## Calculated values: density and mean nearest-neighbour distance of crystals of three elements

For 10 crystals of three elements, the density and mean nearest-neighbour distance given below were calculated with SevenNet-0 using SevenNet.

| crystal | density (g/cm³) | mean nearest-neighbour distance (Å) |
|---|---|---|
| CaCO3 (R-3c) | 2.62 | 1.52 |
| Ca2SiO4 (P6_3mc) | 2.86 | 1.79 |
| NbAl4C4 (P-3m1) | 3.96 | 2.03 |
| MgNi2O4 (spinel) | 4.72 | 1.98 |
| Li2NbO2 (P-3m1) | 4.97 | 1.93 |
| CdAl2O4 (spinel) | 5.03 | 1.98 |
| Zn2CuO3 (Cm) | 5.50 | 1.98 |
| LaYO3 (P2_1/m) | 6.01 | 2.31 |
| In2BiAs (P-4m2) | 6.15 | 2.78 |
| In4CuAu (I422) | 9.08 | 2.88 |

A higher density tends to go with a larger mean nearest-neighbour distance, although not in every case. One departure from the trend concerns Li2NbO2 and NbAl4C4. The density is 4.97 g/cm³ for Li2NbO2 and 3.96 g/cm³ for NbAl4C4, while the mean nearest-neighbour distance is 1.93 Å and 2.03 Å respectively, so the mean nearest-neighbour distance of Li2NbO2 is smaller. A mean density of 4.53 g/cm³ applies to the 7 crystals that contain oxygen, while the rest average 6.40 g/cm³.